# Computed density of states near the Fermi level and Fermi velocity across a set of crystals that contain silicon

Listed here are 10 crystals that contain silicon together with their density of states near the Fermi level and Fermi velocity, which were obtained from LDA calculations in FLEUR. Structural relaxation had been carried out separately with PBEsol, prior to the calculations reported here. Unlike the other columns, the mean atomic mass comes from the formula alone, not from the calculations.

| crystal | structure | mean atomic mass (u) | DOS within 0.2 eV of the Fermi level (states/eV per atom) | mean Fermi velocity (×10⁵ m/s) |
|---|---|---|---|---|
| VSi2 | I4/mmm | 36 | 0.40 | 5.006 |
| SiGe2 | fluorite | 58 | 0.50 | 11.524 |
| CoSi | zinc blende | 44 | 0.49 | 5.891 |
| TiSi2 | fluorite | 35 | 1.10 | 3.561 |
| Si3C | P3m1 | 24 | 0.25 | 5.509 |
| CoSi | P6_3/mmc | 44 | 0.84 | 3.523 |
| SiGeSn2 | C222 | 85 | 0.42 | 10.983 |
| ZrNbSi2 | Pmmm | 60 | 0.57 | 5.134 |
| Mn3Si | Cu3Au type | 48 | 1.15 | 2.147 |
| ZrTiSi2 | Pmmm | 49 | 0.51 | 4.624 |

At the upper end of the range of density of states near the Fermi level lies Mn3Si with 1.15 states/eV per atom, and at the lower end Si3C with 0.25 states/eV per atom. There is a general tendency for the density of states near the Fermi level to be lower where the Fermi velocity is higher. Compared with VSi2, SiGe2 has a higher Fermi velocity (11.524 ×10⁵ m/s vs. 5.006 ×10⁵ m/s) and still a higher density of states near the Fermi level (0.50 states/eV per atom vs. 0.40 states/eV per atom), contrary to the trend. The tendency is also broken by SiGeSn2 and Si3C, since SiGeSn2, despite its higher Fermi velocity (10.983 ×10⁵ m/s, compared with 5.509 ×10⁵ m/s for Si3C), has a density of states near the Fermi level of 0.42 states/eV per atom, which is higher than the 0.25 states/eV per atom of Si3C.